Calculated values of the lattice parameter c, volume per atom and density are reported here for 6 crystals of space group P-3m1 that contain carbon. All calculations used rVV10 as implemented in VASP.

```
crystal   c (Å)  volume per atom (Å³)  density (g/cm³)
InHgB2C2  11.51                13.335             7.49
NaHgB2C2  10.41                11.823             6.30
LiHgB2C2   9.75                10.887             6.44
Sc2CCl2    8.85                18.286             3.14
Ga2CCl2    8.66                16.649             4.44
Ti2CCl2    8.62                15.735             3.77
```

As a rule, though not without exception, the crystals with a larger lattice parameter c also show a higher density. The tendency does not hold for NaHgB2C2 and LiHgB2C2. Although NaHgB2C2 has a larger lattice parameter c (10.41 Å, against 9.75 Å for LiHgB2C2), its density of 6.30 g/cm³ is lower than the 6.44 g/cm³ of LiHgB2C2. The highest density in the table belongs to InHgB2C2 (7.49 g/cm³). The lowest belongs to Sc2CCl2 (3.14 g/cm³).